The table lists band gap, maximum zone-centre phonon frequency without LO shift and density for 6 crystals that contain oxygen. All values were calculated with r2SCAN in the unnamed plane-wave code.

```
crystal     structure  band gap (eV)  max. phonon at Γ, no LO shift (cm⁻¹)  density (g/cm³)
BaHfTiSnO6      F-43m          2.662                                815.65            7.234
Sr2ZrHfO6       Fm-3m          4.113                                867.26            6.363
InP2BrO4       P4/mmm          0.000                                606.19            5.086
YScAl2O6         Imm2          4.363                                777.14            4.806
KTe2O6          Fd-3m          0.000                                599.51            4.633
CaSO4            Cmcm          6.918                               1151.66            2.967
```

Sorting by maximum zone-centre phonon frequency without LO shift gives a rough picture of the band gap. Crystals with a higher maximum zone-centre phonon frequency without LO shift mostly also have a larger band gap. BaHfTiSnO6 and YScAl2O6 are an example of an exception. Although the maximum zone-centre phonon frequency without LO shift of BaHfTiSnO6 is higher, at 815.65 cm⁻¹ against 777.14 cm⁻¹, its band gap is smaller, at 2.662 eV against 4.363 eV.